### Calculated values of mean nearest-neighbour distance, band gap and density of states near the Fermi level across crystals of four elements

For 13 crystals of four elements, the table reports the mean nearest-neighbour distance, band gap and density of states near the Fermi level. All entries come from HSE06 calculations that we run in the unnamed code.

```
crystal,mean nearest-neighbour distance (Å),band gap (eV),DOS within 0.2 eV of the Fermi level (states/eV per atom)
TiMoCN (P4mm),2.1092,0.00,0.405
Ta2NbVN4 (Pmm2),2.1590,0.00,0.032
Nb3VCN3 (P3m1),2.1666,0.00,0.278
HfTa2NbN4 (Pmm2),2.2149,0.00,0.352
ZrNbCN (R3m),2.2355,0.00,0.282
PdPtSiGe (Pmn2_1),2.4439,0.00,0.233
HfTi2MoSi4 (Pm),2.4802,0.00,0.357
Al3NiCuIr (P4mm),2.5296,0.00,0.137
Ti2VSi4Ge2 (C222),2.5433,0.00,0.263
InNi4Sn2Sb (I4/mmm),2.5758,0.00,0.490
ZrTiSi2Ge2 (F222),2.6308,0.00,0.298
ZrTa2NbSi2 (Fmm2),2.6326,0.00,0.486
Sr2NiCuAs2 (P-6m2),2.6741,0.00,0.199
```

The table spans mean nearest-neighbour distance values between 2.1092 Å, for TiMoCN, and 2.6741 Å, for Sr2NiCuAs2. The density of states near the Fermi level and the mean nearest-neighbour distance show no clear relation in this table.